Crystals of space group P4/mmm: density of states near the Fermi level, formation energy and volume per atom

Using r2SCAN in GPAW, the density of states near the Fermi level, formation energy and volume per atom were calculated for 11 crystals of space group P4/mmm, and these values make up the table below. The mean atomic mass is included for comparison, and it is obtained from the chemical formula rather than from the calculations.

```
crystal,mean atomic mass (u),DOS within 0.2 eV of the Fermi level (states/eV per atom),formation energy (eV/atom),volume per atom (Å³)
PtRhW6,175.13,0.8,0.112,15.55
Ta3Ge5,113.25,0.7,0.310,16.77
NbCo2Ir,100.75,0.6,-0.236,12.88
LuYTl6,186.27,0.4,-0.262,25.96
TlCu4Se3,86.93,0.4,-0.240,19.47
Al5Ni,32.27,0.3,-0.213,14.57
CaSnPb2,143.30,0.3,-0.385,28.69
TiTaC2,63.21,0.3,-0.950,10.67
NaLaPb2O6,67.23,0.2,-1.723,14.86
ZnAuH2,66.09,0.1,0.494,12.64
LiCuH2,18.13,0.1,-0.096,7.99
```

The two ends of the range of volume per atom are CaSnPb2, with the largest volume per atom of 28.69 Å³, and LiCuH2, with the smallest volume per atom of 7.99 Å³. The volume per atom and the mean atomic mass appear to be linked, since a larger volume per atom generally comes with a higher mean atomic mass in this set. TlCu4Se3 does not follow this trend, however: its volume per atom is larger than that of PtRhW6 (19.47 Å³ against 15.55 Å³), yet its mean atomic mass, 86.93 u, is lower than the 175.13 u of PtRhW6.